Crystals that contain oxygen: calculated electronic permittivity, effective hole mass and volume per atom

Using VASP 6.6.1 with PBE+D3(BJ), the electronic permittivity, effective hole mass and volume per atom were calculated for 6 crystals that contain oxygen, and the table below presents them side by side.

| crystal | structure | electronic relative permittivity | hole mass (mₑ) | volume per atom (Å³) |
|---|---|---|---|---|
| Li2TeO3 | Cmm2 | 3.78 | 1.2 | 13.73 |
| V2MoSiO10 | P-4 | 4.96 | 3.1 | 12.53 |
| LuScI2O2 | P4mm | 5.48 | 0.6 | 21.32 |
| LiBiO2 | P4mm | 6.62 | 0.7 | 13.78 |
| SnO | Pmn2_1 | 7.47 | 0.9 | 18.55 |
| PtO2 | CdI2 type | 8.57 | 2.7 | 11.85 |

PtO2 stands out with an electronic permittivity of 8.57, the highest in the table, while the electronic permittivity of Li2TeO3, at 3.78, is the lowest. Knowing the electronic permittivity of a crystal in this table tells us little about its effective hole mass, since the two are not related in any evident way.